The following table summarizes calculated shear modulus, longitudinal speed of sound, Poisson's ratio and density for 9 crystals that contain sulfur. The calculations employed Stillinger-Weber as implemented in LAMMPS 22 Jul 2025.

| crystal | structure | shear modulus (GPa) | longitudinal speed of sound (km/s) | Poisson's ratio | density (g/cm³) |
|---|---|---|---|---|---|
| Hg4Te2SeS | Pmm2 | 16.00 | 2.938 | 0.352 | 8.10 |
| Hg3SeS2 | Imm2 | 22.23 | 3.411 | 0.341 | 7.90 |
| ZnHg2TeS2 | Imm2 | 24.15 | 3.743 | 0.337 | 7.01 |
| Cd4Te2SeS | Cm | 25.25 | 3.803 | 0.277 | 5.66 |
| Zn3CdTe3S | Pmm2 | 25.70 | 4.269 | 0.328 | 5.50 |
| Cd3Hg3SeS5 | P3m1 | 30.35 | 4.015 | 0.292 | 6.41 |
| Zn6Te2SeS3 | Pmm2 | 31.10 | 5.150 | 0.342 | 4.88 |
| Cd4TeS3 | Pmm2 | 33.72 | 4.407 | 0.249 | 5.20 |
| Cd6TeS5 | C2 | 36.29 | 4.566 | 0.239 | 5.08 |

In general, the shear modulus is lower where the Poisson's ratio is higher, although the relation is not strict. This tendency is not without exceptions. Although Zn6Te2SeS3 has the higher Poisson's ratio (0.342 against 0.277 for Cd4Te2SeS), its shear modulus of 31.10 GPa is higher than that of Cd4Te2SeS, 25.25 GPa. Of all entries, Hg4Te2SeS shows the highest Poisson's ratio, 0.352, whereas the Poisson's ratio of Cd6TeS5, 0.239, is the lowest.